Using CP2K with PBE, minimum direct gaps were computed for 13 crystals that contain platinum, and these values make up the table below. Before these calculations, all structures were relaxed with a different method, rev-vdW-DF2. Mean atomic masses need no calculation of this kind, since they follow from the formula.

| crystal | minimum direct gap (eV) | mean atomic mass (u) |
|---|---|---|
| CdPtCl6 (R-3m) | 1.680 | 65 |
| PtSO (P3m1) | 1.221 | 81 |
| HfPtSe2S2 (P-3m1) | 0.969 | 99 |
| HfPtS4 (P2/m) | 0.958 | 84 |
| ZrHfPtSe6 (R3) | 0.955 | 104 |
| PtGeO2 (P4mm) | 0.925 | 75 |
| ZrPtSnSe6 (R3) | 0.833 | 98 |
| ZnPtO2 (P4/nmm) | 0.802 | 73 |
| PtSnP2Se6 (C2) | 0.732 | 85 |
| PtS2 (CdI2 type) | 0.706 | 86 |
| ZrTiPtSe6 (R3) | 0.545 | 90 |
| TiPtS4 (P2/m) | 0.492 | 62 |
| NiPtO4 (P2/m) | 0.470 | 53 |

Reading down the column, CdPtCl6 has the largest minimum direct gap, 1.680 eV, and NiPtO4 the smallest, 0.470 eV. If the crystals are sorted by minimum direct gap, the mean atomic mass column does not follow in any clear way.